### Band gap, electron affinity and ionisation energy: results for sheets that contain sulfur

This table covers 7 sheets that contain sulfur. Listed are band gap, electron affinity and ionisation energy, calculated at the LDA level with VASP. Before the calculations, each structure was relaxed with rev-vdW-DF2.

```
crystal	form	band gap (eV)	electron affinity (eV)	ionisation energy (eV)
Ge4SeS3	single layer	1.116	3.716	4.8
GePbS3	single layer	2.121	3.982	6.1
GeS	3 layers	1.266	3.856	5.1
Ge4Te2SeS	2 layers	0.577	4.083	4.7
Ge2SeS	single layer	1.186	3.649	4.8
PdS2	single layer	1.238	4.596	5.8
GeSnS3	2 layers	1.411	4.317	5.7
```

Of all entries, GePbS3 shows the highest ionisation energy and Ge4Te2SeS the lowest: 6.1 eV against 4.7 eV. Ionisation energy and band gap tend to rise together: where ionisation energy is higher, band gap is usually larger. Compare PdS2 and GeS: PdS2 has the higher ionisation energy (5.8 eV, 5.1 eV), yet its band gap of 1.238 eV is smaller than that of GeS, 1.266 eV.